### Table: density and volume per atom of crystals of space group P6/mmm

This table holds the calculated density and volume per atom of 12 crystals of space group P6/mmm. The calculations were done in the unnamed plane-wave code at the BLYP level. The mean atomic mass is taken from the formula of each crystal rather than from the calculations.

\begin{tabular}{lrrr}
\hline
crystal & density (g/cm³) & mean atomic mass (u) & volume per atom (Å³) \\
\hline
Si & 2.801 & 28 & 16.6 \\
K & 0.848 & 39 & 76.6 \\
Co & 8.465 & 59 & 11.6 \\
As & 5.859 & 75 & 21.2 \\
Se & 5.329 & 79 & 24.6 \\
Sr & 2.556 & 88 & 56.9 \\
Ru & 11.337 & 101 & 14.8 \\
Sb & 6.628 & 122 & 30.5 \\
Hf & 12.920 & 178 & 22.9 \\
Ir & 20.249 & 192 & 15.8 \\
Pt & 18.995 & 195 & 17.1 \\
Au & 16.458 & 197 & 19.9 \\
\hline
\end{tabular}

Ir has the highest density of all entries (20.249 g/cm³), while K has the lowest (0.848 g/cm³). Crystals with a higher mean atomic mass mostly have a higher density as well. This does not hold for Sr and Co. The mean atomic mass of Sr is higher (88 u against 59 u), but its density of 2.556 g/cm³ is lower than the 8.465 g/cm³ of Co. Sr is less dense than Co even though its atoms are heavier. This comes down to volume per atom alone, with 56.9 Å³ for Sr against 11.6 Å³ for Co. Compare Au with Ir as well: with 197 u against 192 u, Au has the higher mean atomic mass, but with 16.458 g/cm³ against 20.249 g/cm³, its density is lower. Although the atoms of Au are heavier, it is the less dense of the two. The reason is that they take up more room: a volume per atom of 19.9 Å³ against 15.8 Å³ for Ir. Density is mean atomic mass over volume per atom, so the extra room more than makes up for the heavier atoms.